Computed minimum direct gap, electron affinity, ionisation energy and mean nearest-neighbour distance across films that contain nitrogen

The table below lists the minimum direct gap, electron affinity, ionisation energy and mean nearest-neighbour distance of 15 films that contain nitrogen. All values were calculated with PBEsol in Quantum ESPRESSO.

| crystal | crystal structure | film | minimum direct gap (eV) | electron affinity (eV) | ionisation energy (eV) | mean nearest-neighbour distance (Å) |
|---|---|---|---|---|---|---|
| B2PN(11-20) | P3m1 | 7.2 Å | 1.1 | 4.0 | 4.926 | 1.6232 |
| Sc3AlInN5(010) | Imm2 | 6.7 Å | 0.9 | 3.2 | 4.035 | 2.1551 |
| AlN(001) | rock salt | 6.1 Å | 3.3 | 1.7 | 4.947 | 2.0083 |
| BaSrNF(11-20) | R3m | 3.8 Å | 0.6 | 1.5 | 2.026 | 2.3853 |
| GaInN2(11-20) | R3m | 10.1 Å | 0.7 | 4.7 | 5.350 | 1.9600 |
| InAlN2(11-20) | R3m | 6.6 Å | 1.2 | 4.3 | 5.352 | 1.8995 |
| YN(001) | – | 7 Å, Y at the surface | 0.2 | 3.0 | 3.224 | 2.3502 |
| Zn2NCl(100) | Pna2_1 | 9.1 Å | 2.0 | 3.9 | 5.770 | 1.9571 |
| B3P2N(110) | – | 10 Å, N at the surface | 0.6 | 4.3 | 4.916 | 1.7653 |
| InBAsN(11-20) | R3m | 3.5 Å | 1.7 | 3.5 | 5.171 | 1.7301 |
| Y2ScInN4(110) | P4mm | 4.7 Å | 0.9 | 2.5 | 3.399 | 2.2178 |
| LiMgN(001) | Pnma | 10.0 Å | 0.6 | 2.5 | 2.920 | 2.0102 |
| ScAlGaN3(110) | I4mm | 8.6 Å | 1.6 | 2.6 | 4.177 | 2.0325 |
| BN(110) | zinc blende | 5.1 Å | 3.2 | 4.1 | 6.529 | 1.4820 |
| Sc2GaN3(001) | I4/mmm | 19.7 Å | 0.2 | 3.3 | 3.526 | 2.1292 |

The largest mean nearest-neighbour distance in this set belongs to BaSrNF(11-20) (2.3853 Å) and the smallest to BN(110) (1.4820 Å). As a rule, where the mean nearest-neighbour distance is larger, the ionisation energy is lower.

Zn2NCl(100) and B2PN(11-20) go against this tendency: Zn2NCl(100) has the larger mean nearest-neighbour distance (1.9571 Å against 1.6232 Å), yet its ionisation energy is higher, 5.770 eV against 4.926 eV. Close agreement in mean nearest-neighbour distance between AlN(001) and LiMgN(001), at 2.0083 Å and 2.0102 Å, is not matched in ionisation energy, which comes to 4.947 eV and 2.920 eV respectively.